We calculated the volume per atom and band gap of 15 crystals that contain oxygen with r2SCAN. The calculations were run in VASP. The results are in the table. The mean atomic mass follows from the formula alone. It is not a result of the calculations.

```
crystal                    volume per atom (Å³)  mean atomic mass (u)  band gap (eV)
BaSbPO2 (P4/mmm)                           18.3                    64            0.0
Zr3O (P6_322)                              18.0                    72            0.0
HfGe4SnO8 (P2/m)                           14.4                    51            1.9
HfSnSO3 (Cm)                               14.4                    63            1.9
ZrSnPb2O6 (Pm)                             14.3                    72            3.0
HfWO5 (Pmm2)                               14.1                    63            0.4
BaCaZr2O6 (Cmcm)                           14.0                    46            4.0
MgCd2CoO4 (P3m1)                           14.0                    47            0.0
GaCu2BiO4 (P-3m1)                          13.8                    59            1.0
NaLaZrHfO6 (Cm)                            13.3                    53            4.4
BaSrMgWO6 (F-43m)                          12.9                    53            3.2
Mg3Zn2CdO6 (Cm)                            12.5                    34            2.1
SrTiO3 (I4/mcm)                            12.0                    37            2.3
CaRu2PbO6 (I-42m)                          12.0                    55            0.0
InFeO3 (cubic perovskite)                  10.8                    44            0.0
```

There is a trend in the table. Crystals with a larger volume per atom tend to have a higher mean atomic mass. BaCaZr2O6 and CaRu2PbO6 go against this trend. The volume per atom of BaCaZr2O6 is larger (14.0 Å³ against 12.0 Å³). But its mean atomic mass is lower (46 u against 55 u).